Calculated volume per atom, band gap and minimum optical phonon frequency for crystals of space group Pnma that contain oxygen

This table collects calculated values for 6 crystals of space group Pnma that contain oxygen. The properties shown are volume per atom, band gap and minimum optical phonon frequency, and every value comes from PBE calculations in VASP.

\begin{tabular}{lrrr}
\hline
crystal & volume per atom (Å³) & band gap (eV) & min. optical phonon at Γ (cm⁻¹) \\
\hline
ZnTeO4 & 14.1 & 1.08 & 15.74 \\
NaTaO3 & 12.1 & 2.62 & 53.92 \\
GeO2 & 13.1 & 2.71 & 90.40 \\
Li2HIO & 19.6 & 4.34 & 30.37 \\
Li3NO4 & 9.1 & 5.36 & 97.63 \\
YAlO3 & 10.4 & 5.64 & 123.17 \\
\hline
\end{tabular}

As a rule, crystals with a larger band gap also have a higher minimum optical phonon frequency, though the rule does not hold in every case. We can see an exception when we compare Li2HIO with NaTaO3. Li2HIO has the larger band gap (4.34 eV against 2.62 eV), and yet its minimum optical phonon frequency of 30.37 cm⁻¹ is lower than the 53.92 cm⁻¹ of NaTaO3. Among these crystals, the minimum optical phonon frequency is highest for YAlO3, where it reaches 123.17 cm⁻¹. It is lowest for ZnTeO4, at 15.74 cm⁻¹.